Below are 6 crystals of two elements. Their minimum direct gap, density and mean nearest-neighbour distance were calculated with WC. The program was SIESTA. The mean atomic mass comes from the formula alone. No calculation was needed for it.

\begin{tabular}{lrrrrr}
\hline
crystal & structure & mean atomic mass (u) & minimum direct gap (eV) & density (g/cm³) & mean nearest-neighbour distance (Å) \\
\hline
BN & rock salt & 12.4 & 5.843 & 3.85 & 1.750 \\
GeC & zinc blende & 42.3 & 3.743 & 5.78 & 1.991 \\
PtN2 & Pa-3 & 74.4 & 1.944 & 13.22 & 1.659 \\
OsAs2 & Pnnm & 113.4 & 0.858 & 10.93 & 2.453 \\
ZrC & zinc blende & 51.6 & 0.478 & 5.30 & 2.191 \\
PtS & P4\_2/mmc & 113.6 & 0.228 & 10.20 & 2.318 \\
\hline
\end{tabular}

No crystal in the table has a mean nearest-neighbour distance above that of OsAs2, which is 2.453 Å. No crystal has one below that of PtN2, which is 1.659 Å. Compare the mean nearest-neighbour distance with the minimum direct gap. Where the mean nearest-neighbour distance is larger, the minimum direct gap tends to be smaller. The tendency does not hold for BN and PtN2. The mean nearest-neighbour distance of BN is 1.750 Å, that of PtN2 is 1.659 Å. The minimum direct gap of BN is 5.843 eV, that of PtN2 is 1.944 eV, so it is larger for BN.